Transverse speed of sound, elastic constant C11, estimated Vickers hardness and lattice parameter a for a set of crystals with the zinc-blende structure

The table below lists the transverse speed of sound, elastic constant C11, estimated Vickers hardness and lattice parameter a of 16 crystals with the zinc-blende structure, all calculated with SevenNet-0 in SevenNet.

```
crystal	transverse speed of sound (km/s)	C11 (GPa)	estimated Vickers hardness (GPa)	a (Å)
BN	8.272	585.81	35.9	3.6195
SiC	6.128	303.04	18.0	4.3784
AlN	5.518	268.82	14.7	4.4001
BP	4.822	248.43	10.5	4.5320
GaN	3.790	248.14	12.8	4.5457
InN	2.723	154.91	7.4	5.0587
SnC	3.336	220.68	11.1	5.0857
AlP	3.645	114.25	4.6	5.5038
GaP	2.620	100.20	4.1	5.5075
AlAs	3.119	102.65	5.3	5.7284
GaAs	2.287	85.38	4.0	5.7513
InP	2.603	94.87	4.7	5.9572
InAs	1.752	58.52	2.5	6.1908
GeSn	1.484	56.50	1.8	6.2146
GaSb	1.747	58.63	2.4	6.2175
InSb	1.537	50.72	1.9	6.6350
```

There is a general tendency in the table for the transverse speed of sound to be higher when the elastic constant C11 is higher. InN and AlP go against this trend. InN has the higher elastic constant C11 of the two (154.91 GPa against 114.25 GPa), yet its transverse speed of sound, 2.723 km/s, is lower than that of AlP, 3.645 km/s. The transverse speed of sound ranges from 1.484 km/s for GeSn to 8.272 km/s for BN. If we separate the 4 crystals that contain nitrogen from the others, their mean transverse speed of sound is 5.076 km/s against 2.923 km/s. Only one element differs between the members of the series InN 2.723 km/s, InP 2.603 km/s, InAs 1.752 km/s, InSb 1.537 km/s, moving down a group, and the transverse speed of sound decreases throughout.